### Values of defect formation energy, maximum gap near the Fermi level and maximum shift of a host atom for point defects in crystals that contain phosphorus

The table lists 9 point defects in crystals that contain phosphorus together with their defect formation energy, maximum gap near the Fermi level and maximum shift of a host atom. All values were calculated with r2SCAN in the unnamed code.

```
crystal        crystal structure                                                      defect  defect formation energy (eV)  max. gap near the Fermi level (eV)  max. shift of a host atom (Å)
Al4Ga4As3P5                   Cm            As-on-P antisite (site 1 of 5), cell of 32 atoms                         0.166                               1.582                          0.073
Al5Ga2InAs2P6                 P1                           Cu interstitial, cell of 33 atoms                         2.072                               0.908                          0.116
GaIn3P4                     Amm2                          P-on-Ga antisite, cell of 32 atoms                         2.807                               0.339                          0.179
Al2In2BiP3                    Pm  Bi-on-In antisite (next to 1 Bi and 3 P), cell of 32 atoms                         1.931                               0.503                          0.251
Ga2BP3                        Cc            B-on-Ga antisite (site 1 of 2), cell of 36 atoms                         1.147                               1.328                          0.253
Al4CdP4Se                    R3m                           Al interstitial, cell of 41 atoms                         3.718                               0.586                          0.278
Ga2AsP                        Cm                  As vacancy (site 2 of 2), cell of 31 atoms                         3.852                               0.914                          0.546
In6As5P                       Cm                  As vacancy (site 5 of 5), cell of 35 atoms                         2.915                               0.461                          0.725
GaP                  zinc blende                            P interstitial, cell of 33 atoms                         5.493                               1.047                          0.739
```

On the whole, a higher defect formation energy goes with a larger maximum shift of a host atom in this table. A few crystals may not follow this. The tendency does not hold everywhere. Take the Cu interstitial in Al5Ga2InAs2P6 and the B-on-Ga antisite in Ga2BP3. The defect formation energy of the Cu interstitial in Al5Ga2InAs2P6 is 2.072 eV and that of the B-on-Ga antisite in Ga2BP3 is 1.147 eV, so the Cu interstitial in Al5Ga2InAs2P6 has the higher defect formation energy. Even so, the maximum shift of a host atom of the Cu interstitial in Al5Ga2InAs2P6 is smaller than that of the B-on-Ga antisite in Ga2BP3, 0.116 Å compared with 0.253 Å. Of all the crystals here, the P interstitial in GaP has the highest defect formation energy, with 5.493 eV. The lowest defect formation energy is found for the As-on-P antisite in Al4Ga4As3P5, with 0.166 eV.

Two points apply to the defects. They are neutral, and their energies are for exchange of atoms with the pure elements.